### Survey of mean nearest-neighbour distance, formation energy and maximum atomic spin moment in crystals that contain calcium

For this screening we calculated the mean nearest-neighbour distance, formation energy and maximum atomic spin moment of 7 crystals that contain calcium using r2SCAN as implemented in VASP, and the results are collected in the table.

| crystal | mean nearest-neighbour distance (Å) | formation energy (eV/atom) | max. spin moment of an atom (μB) |
|---|---|---|---|
| CaNi4O8 (R-3m) | 1.9235 | -1.40 | 1.6 |
| Ca2NiWO6 (I4/m) | 2.0288 | -2.62 | 1.7 |
| Ca3Mn2O8 (R-3m) | 1.8277 | -2.51 | 1.7 |
| CaSc2FeO6 (R-3) | 1.9755 | -2.89 | 1.9 |
| Ca2LaRuO6 (R-3) | 2.0838 | -2.67 | 2.1 |
| Ca2Mn3O8 (C2/m) | 1.9415 | -2.55 | 2.9 |
| CaLaTiFeO6 (F-43m) | 2.0964 | -3.08 | 4.1 |

At the top of the range, the mean nearest-neighbour distance of CaLaTiFeO6 is largest, at 2.0964 Å. At the bottom sits Ca3Mn2O8, with 1.8277 Å. There is a general tendency for a higher formation energy to come with a smaller mean nearest-neighbour distance, with some exceptions. Compare CaNi4O8 with Ca3Mn2O8: the formation energy is higher for CaNi4O8 (-1.40 eV/atom against -2.51 eV/atom), while the mean nearest-neighbour distance is larger (1.9235 Å against 1.8277 Å).